Calculations with SevenNet at the SevenNet-l3i5 level furnish the surface energy and mean nearest-neighbour distance of the 18 films with (11-20) faces collected in the following table.

| crystal | crystal structure | film | surface energy (J/m²) | mean nearest-neighbour distance (Å) |
|---|---|---|---|---|
| CoIr(11-20) | R-3m | 4.0 Å | 3.18 | 2.42 |
| Fe(11-20) | hcp | 7.3 Å | 2.29 | 2.28 |
| TiNbAl2Ru4(11-20) | R-3m | 8.6 Å | 2.18 | 2.57 |
| PtRu(11-20) | WC type | 4.1 Å | 2.01 | 2.52 |
| CoRh(11-20) | WC type | 7.9 Å | 2.00 | 2.40 |
| CrMo3N4(11-20) | P-6m2 | 5.6 Å | 1.86 | 2.01 |
| HfMoN2(11-20) | P-6m2 | 6.0 Å | 1.69 | 2.08 |
| W2MoN3(11-20) | P-6m2 | 4.3 Å | 1.63 | 2.08 |
| SrCa3O4(11-20) | R-3m | 8.6 Å | 1.36 | 2.34 |
| TiNbN2(11-20) | P3m1 | 9.6 Å | 1.18 | 1.97 |
| MgZnCdO3(11-20) | P3m1 | 6.3 Å | 1.18 | 1.99 |
| AlGaAg2O4(11-20) | P-3m1 | 4.5 Å | 0.99 | 1.91 |
| ScInCu2O4(11-20) | P-3m1 | 8.1 Å | 0.85 | 1.90 |
| Mg2PCl(11-20) | P3m1 | 9.9 Å | 0.54 | 2.47 |
| In2PN(11-20) | R3m | 7.6 Å | 0.50 | 2.22 |
| AlInSbN(11-20) | P3m1 | 5.8 Å | 0.32 | 2.12 |
| NiS(11-20) | NiAs type | 5.1 Å | 0.28 | 2.23 |
| ZnCdTeSe(11-20) | R3m | 4.4 Å | 0.19 | 2.52 |

At 3.18 J/m², the surface energy of CoIr(11-20) is the highest in the table, whereas that of ZnCdTeSe(11-20), at 0.19 J/m², is the lowest. One looks in vain here for a systematic link between the mean nearest-neighbour distance and the surface energy.